**Table of mean nearest-neighbour distance, density and minimum direct gap for crystals that contain titanium**

Here we look at 8 crystals that contain titanium. Their mean nearest-neighbour distance, density and minimum direct gap were calculated with PW91 in SIESTA 5.4.2 and are given in the table. Unlike the other columns, the mean atomic mass is not calculated here but taken from the formula.

```
crystal       structure  mean nearest-neighbour distance (Å)  density (g/cm³)  mean atomic mass (u)  minimum direct gap (eV)
Ti3GeO8            Pmmm                                 1.95            4.531                 28.69                      1.2
HfTiPb2O6          Amm2                                 2.06            8.880                 73.68                      2.4
TiO2           P4_2/mnm                                 1.96            4.144                 26.62                      1.8
BaSrTi2O6          P4mm                                 2.09            5.456                 41.67                      1.9
TiGe        zinc blende                                 2.54            3.987                 60.25                      0.3
Ba2SrTi3O9         Cmmm                                 2.16            5.640                 43.32                      1.9
ZrHf2TiO8         P-42m                                 2.01            7.838                 52.01                      3.3
Ba2HfTiO6          Amm2                                 2.14            6.981                 59.70                      3.1
```

As a rule of thumb for this table, the density is higher in crystals whose minimum direct gap is larger. Not every pair fits. TiO2 has a minimum direct gap of 1.8 eV and Ti3GeO8 one of 1.2 eV, so the minimum direct gap of TiO2 is larger, but the density of TiO2 is lower: 4.144 g/cm³, compared with 4.531 g/cm³ for Ti3GeO8.

The 3 crystals that contain hafnium have a mean minimum direct gap of 2.9 eV, the others one of 1.4 eV. Of the crystals in the table, ZrHf2TiO8 has the largest minimum direct gap, at 3.3 eV, and TiGe has the smallest minimum direct gap, at 0.3 eV.

Volumes calculated with PW91 tend to be a little larger than measured, which makes the densities slightly too low.